For 15 crystals of space group F-43m I ran PBE calculations in VASP. The table gives the resulting band gap, minimum optical phonon frequency and bulk modulus.

| crystal | band gap (eV) | min. optical phonon at Γ (cm⁻¹) | bulk modulus (GPa) |
|---|---|---|---|
| TaMnAlCo | 0.153 | 199 | 211.3 |
| AlNiWMo | 0.000 | 170 | 205.8 |
| TiAlWMo | 0.000 | 125 | 192.6 |
| MgZnAl4O8 | 4.308 | 198 | 185.5 |
| MnGaFePt | 0.000 | 156 | 178.3 |
| MgZnGa4O8 | 2.631 | 127 | 165.2 |
| AlCoAgRu | 0.000 | 140 | 164.5 |
| MgZnIn4O8 | 1.469 | 79 | 132.6 |
| KAgSiF6 | 3.257 | −39 | 39.1 |
| KAgGeF6 | 2.221 | −48 | 37.6 |
| KAgSnF6 | 1.672 | −70 | 35.2 |
| CsLiWO4 | 4.456 | −69 | 32.8 |
| CsLiMoO4 | 4.373 | −66 | 32.5 |
| KNaTiF6 | 4.769 | 18 | 32.2 |
| Na2InTl | 0.000 | 72 | 19.9 |

Crystals with a higher minimum optical phonon frequency mostly have a higher bulk modulus too. One exception: Na2InTl has a higher minimum optical phonon frequency than KAgSnF6, 72 cm⁻¹ against −70 cm⁻¹, but its bulk modulus is lower, 19.9 GPa against 35.2 GPa.

Measured band gaps are usually larger than those from PBE. I report imaginary phonon frequencies as negative numbers here. Any such entry shows that the structure is not stable as given.